This table gives 18 films with (100) faces that contain silicon and their work function and surface energy. All values come from PBEsol calculations run in VASP.

\begin{tabular}{lrrrr}
\hline
crystal & crystal structure & film & work function (eV) & surface energy (J/m²) \\
\hline
HfCo2Si2(100) & I4/mmm & 5.5 Å & 4.6 & 2.9 \\
WSiGe(100) & I4mm & 9.8 Å & 4.9 & 2.6 \\
YRu2Si2(100) & I4/mmm & 4.1 Å & 4.4 & 2.4 \\
CoNiSi2(100) & Pmn2\_1 & 7.8 Å & 4.7 & 2.3 \\
Ru2SiC(100) & P2\_1 & 8.8 Å & 4.4 & 2.2 \\
ZrTiSi2(100) & Pmn2\_1 & 7.4 Å & 3.8 & 2.1 \\
TiTaSi4(100) & Amm2 & 8.8 Å & 4.6 & 2.0 \\
CeCo2Si2(100) & I4/mmm & 3.9 Å & 4.0 & 2.0 \\
LaCu2Si2(100) & I4/mmm & 6.2 Å & 3.9 & 1.7 \\
Si5C(100) & Imm2 & 5.3 Å & 5.1 & 1.5 \\
TiNiSi2(100) & Pmmn & 9.6 Å & 4.6 & 1.5 \\
PdPtSiGe(100) & Pmn2\_1 & 5.3 Å & 4.7 & 1.5 \\
HfNiSiGe(100) & Pmn2\_1 & 3.9 Å & 4.5 & 1.5 \\
Ir2RuSi6(100) & I4/mmm & 5.9 Å & 4.8 & 1.4 \\
Si2GeC(100) & P-4m2 & 5.2 Å & 4.8 & 1.2 \\
Ni2SiGe(100) & P2\_1 & 4.6 Å & 4.6 & 0.9 \\
Si3Sn2C(100) & Imm2 & 11.2 Å & 4.6 & 0.6 \\
Si2Sn(100) & I4/mmm & 6.7 Å & 4.1 & 0.5 \\
\hline
\end{tabular}

Si5C(100) has the largest work function in the table (5.1 eV). The smallest belongs to ZrTiSi2(100) (3.8 eV). Knowing the surface energy of a crystal in this table says little about its work function.